A table of crystals of space group C2/m with their volume per atom, density and formation energy

For 18 crystals of space group C2/m, the volume per atom, density and formation energy given below were calculated with SevenNet-0 using SevenNet.

| crystal | volume per atom (Å³) | density (g/cm³) | formation energy (eV/atom) |
|---|---|---|---|
| Ni2PdPt | 13.48 | 12.9 | 0.002 |
| Fe3Ni4 | 11.02 | 8.7 | -0.005 |
| WMo5 | 16.01 | 11.5 | -0.014 |
| Au2P3 | 19.56 | 8.3 | -0.145 |
| TaSb2 | 23.11 | 10.2 | -0.150 |
| WP2 | 14.88 | 9.1 | -0.462 |
| LaHfFe4Si4 | 14.75 | 7.4 | -0.647 |
| Ti5SnP6 | 16.36 | 4.6 | -0.962 |
| Ba2CuAg3O4 | 18.98 | 6.3 | -1.228 |
| Hf5As5O2 | 17.66 | 10.2 | -1.400 |
| YSc4InN6 | 12.29 | 5.3 | -1.550 |
| Y6ScAlN8 | 13.64 | 5.5 | -1.604 |
| HfTaRu2O8 | 11.69 | 8.2 | -2.091 |
| HfGeO4 | 13.10 | 6.7 | -2.571 |
| Sr4TiSnO8 | 14.68 | 5.2 | -2.756 |
| HfSiO4 | 12.26 | 6.1 | -3.054 |
| La4SiO8 | 16.59 | 5.5 | -3.118 |
| YTaO4 | 15.64 | 5.9 | -3.240 |

Ni2PdPt has the highest density in the table, 12.9 g/cm³, and Ti5SnP6 the lowest, 4.6 g/cm³. Crystals with a higher density mostly have a higher formation energy as well. The tendency does not hold for HfGeO4 and Ti5SnP6. Although HfGeO4 has the higher density, 6.7 g/cm³ compared with 4.6 g/cm³, its formation energy of -2.571 eV/atom is lower than the -0.962 eV/atom of Ti5SnP6. Another exception is HfSiO4 compared with YSc4InN6. Although HfSiO4 has the higher density, 6.1 g/cm³ against 5.3 g/cm³ for YSc4InN6, it has a lower formation energy: -3.054 eV/atom against -1.550 eV/atom.